## Crystals of space group Cmcm: calculated mean nearest-neighbour distances

The mean nearest-neighbour distances given below for 12 crystals of space group Cmcm come from calculations with rev-vdW-DF2 in VASP 6.6.1. The mean atomic mass listed in the table is taken from the formula rather than from the calculations.

```json
[
  {"crystal": "PbTe", "mean atomic mass (u)": 167, "mean nearest-neighbour distance (Å)": 3.0423},
  {"crystal": "TaSe2", "mean atomic mass (u)": 113, "mean nearest-neighbour distance (Å)": 2.6065},
  {"crystal": "BaCdTeO", "mean atomic mass (u)": 98, "mean nearest-neighbour distance (Å)": 2.5350},
  {"crystal": "KI", "mean atomic mass (u)": 83, "mean nearest-neighbour distance (Å)": 3.4851},
  {"crystal": "GeSe", "mean atomic mass (u)": 76, "mean nearest-neighbour distance (Å)": 2.5294},
  {"crystal": "ScBiSeO2", "mean atomic mass (u)": 73, "mean nearest-neighbour distance (Å)": 2.3391},
  {"crystal": "Sn2O3", "mean atomic mass (u)": 57, "mean nearest-neighbour distance (Å)": 2.1507},
  {"crystal": "CoPbH3", "mean atomic mass (u)": 54, "mean nearest-neighbour distance (Å)": 1.4915},
  {"crystal": "MnSeO4", "mean atomic mass (u)": 33, "mean nearest-neighbour distance (Å)": 1.7493},
  {"crystal": "GaP2N3", "mean atomic mass (u)": 29, "mean nearest-neighbour distance (Å)": 1.7453},
  {"crystal": "ScAlBN3", "mean atomic mass (u)": 21, "mean nearest-neighbour distance (Å)": 1.7159},
  {"crystal": "ScB2N3", "mean atomic mass (u)": 18, "mean nearest-neighbour distance (Å)": 1.5411}
]
```

Across the table, the mean nearest-neighbour distance ranges from 1.4915 Å for CoPbH3 to 3.4851 Å for KI. The mean nearest-neighbour distance and the mean atomic mass broadly rise together: a larger mean nearest-neighbour distance usually comes with a higher mean atomic mass. A counterexample is KI, whose mean nearest-neighbour distance (3.4851 Å) is larger than that of TaSe2 (2.6065 Å) but whose mean atomic mass (83 u) is lower than the value for TaSe2 (113 u).